**A table of crystals of space group R32 with their elastic constant C44 and transverse speed of sound**

Using the unnamed code with r2SCAN, the elastic constant C44 and transverse speed of sound were calculated for each of 17 crystals of space group R32, and the table records the results.

```
crystal    C44 (GPa)  transverse speed of sound (km/s)
GaInSe3         13.2                             1.835
In4Se3S3        17.8                             2.036
Nb3W5          116.4                             2.238
YTlO3           39.7                             2.360
Ti3Ta3Al2       67.5                             2.410
GaInS3          22.1                             2.539
Ti3Al2W3        78.3                             2.684
CdSnO3          53.9                             2.733
Nb3Al2W3       104.1                             2.814
W5Mo3          167.7                             2.842
TaW2N3         161.8                             3.557
Ta2WN3         186.2                             3.756
AlInO3          88.5                             4.018
ScGaO3          83.3                             4.218
Ta2NbN3        242.8                             4.433
TaV2N3         253.7                             5.135
ScAlO3         108.0                             5.322
```

Of all entries, TaV2N3 had the highest elastic constant C44 (253.7 GPa) and GaInSe3 the lowest elastic constant C44 (13.2 GPa). On the whole, the transverse speed of sound was higher where the elastic constant C44 was higher. Comparing Nb3W5 with CdSnO3 gave a counterexample. The elastic constant C44 of Nb3W5, 116.4 GPa, was higher than that of CdSnO3, 53.9 GPa, whereas its transverse speed of sound, 2.238 km/s, was lower than the 2.733 km/s found for CdSnO3. Taking only the 4 crystals that contain nitrogen, we obtained a mean elastic constant C44 of 211.1 GPa, compared with 73.9 GPa for all others.